Calculated surface energy, mean nearest-neighbour distance and work function of films that contain nitrogen

Here we look at 9 films that contain nitrogen. For each one, PBEsol calculations in VASP 6.6.1 gave the surface energy, mean nearest-neighbour distance and work function shown in the table.

| crystal | crystal structure | film | surface energy (J/m²) | mean nearest-neighbour distance (Å) | work function (eV) |
|---|---|---|---|---|---|
| ScN(001) | rock salt | 18.0 Å | 1.348 | 2.2055 | 3.6 |
| Ti2CN(010) | Pmmn | 8.5 Å | 1.602 | 2.0535 | 3.5 |
| Nb2CN(11-20) | P3m1 | 8.1 Å | 1.723 | 2.0015 | 3.9 |
| Nb4N3(100) | I4/mmm | 4.4 Å | 1.774 | 2.1322 | 3.3 |
| TiRuMo2N2(100) | Imm2 | 8.3 Å | 1.959 | 2.0388 | 4.1 |
| TiMo3N2(010) | Imm2 | 4.2 Å | 2.111 | 2.0733 | 4.0 |
| HfNb2CN2(001) | Immm | 18.8 Å | 2.320 | 2.1657 | 3.3 |
| Sc3AlN4(11-20) | R-3m | 4.7 Å | 3.121 | 2.0721 | 3.4 |
| AlN(110) | rock salt | 4.3 Å | 3.726 | 1.9849 | 4.4 |

In most cases a crystal with a larger work function than another has a smaller mean nearest-neighbour distance. An exception is ScN(001): its work function is larger than that of Nb4N3(100) (3.6 eV against 3.3 eV), yet its mean nearest-neighbour distance is larger (2.2055 Å against 2.1322 Å).